The maximum atomic spin moment and density of states near the Fermi level of 14 point defects in crystals that contain nitrogen were calculated with PBEsol in Quantum ESPRESSO 7.5, and the results are collected in the following table.

| crystal | crystal structure | defect | max. spin moment of an atom (μB) | DOS within 0.4 eV of the Fermi level (states/eV per atom) |
|---|---|---|---|---|
| Sc3AlN | Pm-3m | Fe-doped, cell of 35 atoms | 2.6 | 0.54 |
| TiWN2 | P-6m2 | Mn-doped, cell of 36 atoms | 2.3 | 0.32 |
| Ti2CrN3 | P-3m1 | N vacancy (next to 3 Cr and 3 Ti), cell of 23 atoms | 1.8 | 0.53 |
| Hf4CrN5 | I4/m | O-doped, cell of 30 atoms | 1.8 | 0.39 |
| Ti3CrN4 | P4/mmm | Cr vacancy, cell of 31 atoms | 1.7 | 0.39 |
| MnN | zinc blende | O-doped, cell of 32 atoms | 1.7 | 0.93 |
| Sr3CrN3 | P6_3/m | Fe-doped, cell of 28 atoms | 1.4 | 0.32 |
| VWN2 | P-6m2 | 16.7% Co | 1.0 | 0.43 |
| VFeN2 | P-4m2 | Cr-doped, cell of 32 atoms | 0.9 | 0.81 |
| FeN | I-4m2 | 12.5% Se, +2.4% biaxial strain in the (001) plane | 0.9 | 0.74 |
| CrMoN2 | P6_3/mmc | Cr vacancy, cell of 31 atoms | 0.8 | 0.52 |
| Ti3CN2 | Immm | Mn-doped, cell of 30 atoms | 0.8 | 0.37 |
| HfTiVN3 | P3m1 | Hf vacancy, cell of 23 atoms | 0.0 | 0.39 |
| Mg4VN4 | P-43m | 25% C | 0.0 | 0.01 |

Among the entries, 4 crystals contain vanadium. Their mean maximum atomic spin moment is 0.5 μB, against 1.6 μB for the rest of the table. Maximum atomic spin moment and density of states near the Fermi level do not appear to be related in any clear way here.